## Computed volumes per atom of crystals that contain lanthanum

The data cover 16 crystals that contain lanthanum. Their volumes per atom were computed in MACE 0.3.16 at the MACE-MPA-0 level. The column with the mean atomic mass comes from the formula alone.

```
crystal	structure	volume per atom (Å³)	mean atomic mass (u)
LaLuB8	Pmc2_1	10.5	40
NaLaGe2O6	I-42m	11.1	40
LaTiNO2	Pmma	12.5	47
La2TiNiO6	Fm-3m	12.2	48
LaNiO3	R-3c	11.9	49
La2ScRuO6	I4/m	13.0	52
LaSb5O12	R-3m	14.6	52
LiLa2TaO6	P2_1/c	13.3	56
La2Ta2O9	C2/m	15.1	60
LaMn2Si2	I4/mmm	17.4	61
LaNi2P2	I4/mmm	15.3	64
La3LuCl4O4	I4mm	19.1	66
LiLaHf3PbO9	P3m1	14.3	69
LaNdCo10	Pmmm	14.4	73
La3Sc	Imm2	33.8	115
La5AgPb3	P6_3/mcm	32.7	158
```

- La3Sc has the largest volume per atom, with 33.8 Å³. LaLuB8 has the smallest, with 10.5 Å³.
- A higher mean atomic mass tends to go with a larger volume per atom. The rule does not hold for every pair.
- LaNdCo10 and LaMn2Si2 go against this tendency. LaNdCo10 has the higher mean atomic mass of the two (73 u against 61 u). Yet its volume per atom is smaller (14.4 Å³ against 17.4 Å³).
- Split the table by whether the crystals contain oxygen. The 10 that do have a mean volume per atom of 13.7 Å³. The others average 20.7 Å³.